For 9 crystals that contain antimony we ran PBE+D3(BJ) calculations in VASP. The table shows the resulting formation energy, mean nearest-neighbour distance and density.

| crystal | formation energy (eV/atom) | mean nearest-neighbour distance (Å) | density (g/cm³) |
|---|---|---|---|
| NbBi2SbI2 (P-6m2) | 0.050 | 3.070 | 8.6 |
| Sb3AsTe5S (R3m) | -0.116 | 2.915 | 6.4 |
| Sb2As2Te5Se (R3m) | -0.094 | 2.909 | 6.5 |
| Bi4SbAs3Te6Se6 (Pm) | -0.213 | 2.890 | 7.2 |
| InSb3Se3S3 (R3m) | -0.363 | 2.736 | 5.5 |
| BiSbAsN (R3m) | 0.389 | 2.537 | 8.2 |
| VSbBr8 (P2) | -0.854 | 2.481 | 4.4 |
| InBSbAs (R3m) | 0.139 | 2.295 | 6.4 |
| B7SbN8 (Imm2) | -0.316 | 1.508 | 3.2 |

If you compare pairs of crystals, the one with the higher density mostly also has the higher formation energy. Not every pair follows this. For Bi4SbAs3Te6Se6 the density is 7.2 g/cm³ and the formation energy is -0.213 eV/atom. For InBSbAs they are 6.4 g/cm³ and 0.139 eV/atom. So the higher density here comes with the lower formation energy. Crystals that contain bismuth (3 of them) have a mean density of 8.0 g/cm³, whereas the other crystals average 5.4 g/cm³.